## Crystals of space group Pm-3m, Poisson's ratio and density

Values for Poisson's ratio and density of 11 crystals of space group Pm-3m come from PET-OMAD-S calculations run in UPET. Mean atomic masses are from the formulas, not from the runs.

| crystal | Poisson's ratio | density (g/cm³) | mean atomic mass (u) |
|---|---|---|---|
| La4Te3S | 0.3883 | 6.602 | 121.31 |
| MgPb3Se4 | 0.2848 | 7.446 | 120.22 |
| Sr3SnTe4 | 0.2605 | 5.319 | 111.50 |
| HfTa3CN3 | 0.2866 | 14.952 | 96.92 |
| Y4As3P | 0.2554 | 5.432 | 76.42 |
| As | 0.2705 | 6.362 | 74.92 |
| Y4SbP3 | 0.2630 | 4.976 | 71.29 |
| Ba3MgS4 | 0.2664 | 4.004 | 70.57 |
| Ca4Se3S | 0.2299 | 3.635 | 53.66 |
| HfV3C4 | 0.2511 | 8.119 | 47.42 |
| ZrTi3N4 | 0.2544 | 6.025 | 36.36 |

At 0.3883, the Poisson's ratio of La4Te3S is the highest here. The Poisson's ratio of Ca4Se3S, 0.2299, is the lowest. Crystals with a higher Poisson's ratio mostly have a higher mean atomic mass too. An exception: As has a higher Poisson's ratio than Sr3SnTe4 (0.2705, 0.2605), and still its mean atomic mass is lower (74.92 u, 111.50 u). The Poisson's ratio of Sr3SnTe4 and Y4SbP3 is nearly the same, 0.2605 vs 0.2630, while the mean atomic mass is 111.50 u vs 71.29 u.